# Overview of crystals of space group Fm-3m that contain oxygen with calculated density and lattice parameter a

The table lists the density and lattice parameter a of 11 crystals of space group Fm-3m that contain oxygen, calculated with PET-OMAD-S in UPET. The formula alone fixes the mean atomic mass, so this column is not a calculated result.

| crystal | density (g/cm³) | a (Å) | mean atomic mass (u) |
|---|---|---|---|
| NaW2O6 | 7.13 | 7.683 | 54 |
| BaSrZr2O6 | 5.82 | 8.312 | 50 |
| WMoO6 | 5.69 | 7.599 | 47 |
| BaSrTi2O6 | 5.68 | 7.869 | 42 |
| HfTiSn2O6 | 7.30 | 7.987 | 56 |
| Sr6SnPbO2 | 5.52 | 10.206 | 88 |
| Ba2YTaO6 | 7.13 | 8.420 | 64 |
| BaCaTi2O6 | 5.12 | 7.824 | 37 |
| ZrNbPb2O6 | 8.42 | 8.182 | 69 |
| BaSrHf2O6 | 8.02 | 8.250 | 68 |
| Rb2NbVO6 | 5.62 | 7.858 | 41 |

In general, the lattice parameter a rises with the mean atomic mass, although not in every case. NaW2O6 departs from this tendency: its mean atomic mass is higher than that of BaSrTi2O6 (54 u against 42 u), yet its lattice parameter a is smaller (7.683 Å against 7.869 Å).